**Values of band gap on the k-point mesh, volume per atom and net spin moment per atom in a set of crystals that contain cobalt**

We calculated the band gap on the k-point mesh, volume per atom and net spin moment per atom of 7 crystals that contain cobalt with PBE+U, using VASP, and list them in the following table. Gaps under 0.1 eV are given as zero. Calculations of this kind do not show whether all of these crystals can be made. Some of them exist only on paper.

```
crystal      structure  gap on the k-point mesh (eV)  volume per atom (Å³)  net moment per atom (μB)
Na2GaCoF7         Imma                          3.30                  13.1                      0.27
Ba2CrCoO5         Ima2                          1.02                  16.2                      0.00
Rb2Co2Si2O7      P-31m                          0.13                  12.3                      0.46
MgCoIr3O8       P6_3mc                          0.00                  11.8                      0.17
K3CoNiO4          Cmcm                          1.98                  16.8                      0.22
LiCoPO4           Pnma                          3.01                  10.2                      0.00
CaMgCoF6         P-31c                          3.63                  13.2                      0.33
```

Within these crystals, the band gap on the k-point mesh gives little guide to the net spin moment per atom.